A survey of crystals that contain copper: computed density of states near the Fermi level and Fermi velocity

For 9 crystals that contain copper, the density of states near the Fermi level and Fermi velocity listed in the table are results of calculations carried out with Elk at the LDA level. All crystals were first relaxed at the PBE level, and these structures were then used throughout. The mean atomic mass requires no calculation, since it is fixed by the formula of each crystal.

<table>
<tr><th>crystal</th><th>structure</th><th>mean atomic mass (u)</th><th>DOS within 0.2 eV of the Fermi level (states/eV per atom)</th><th>mean Fermi velocity (×10⁵ m/s)</th></tr>
<tr><td>ScCu</td><td>CsCl type</td><td>54.3</td><td>0.713</td><td>4.629</td></tr>
<tr><td>CdCuS2</td><td>P-4m2</td><td>60.0</td><td>0.783</td><td>2.998</td></tr>
<tr><td>TiCdNiCu</td><td>P4mm</td><td>70.6</td><td>0.490</td><td>4.112</td></tr>
<tr><td>CuSe</td><td>P4_2/mmc</td><td>71.3</td><td>0.355</td><td>7.324</td></tr>
<tr><td>GaNiCuPd</td><td>F-43m</td><td>74.6</td><td>0.544</td><td>5.537</td></tr>
<tr><td>Al2CuPt</td><td>P4mm</td><td>78.1</td><td>0.255</td><td>8.467</td></tr>
<tr><td>HfAlCu2</td><td>P4mm</td><td>83.1</td><td>0.522</td><td>4.567</td></tr>
<tr><td>NiCuAgSn</td><td>F-43m</td><td>87.2</td><td>0.418</td><td>7.947</td></tr>
<tr><td>CuW</td><td>CsCl type</td><td>123.7</td><td>1.138</td><td>3.935</td></tr>
</table>

At one end of the range of Fermi velocities stands Al2CuPt with 8.467 ×10⁵ m/s, at the other CdCuS2 with 2.998 ×10⁵ m/s. On the whole, the density of states near the Fermi level and the Fermi velocity move in opposite directions: where the density of states near the Fermi level is higher, the Fermi velocity is usually lower. A counterexample is provided by ScCu, whose density of states near the Fermi level is higher than that of TiCdNiCu (0.713 states/eV per atom against 0.490 states/eV per atom) while its Fermi velocity is higher (4.629 ×10⁵ m/s against 4.112 ×10⁵ m/s).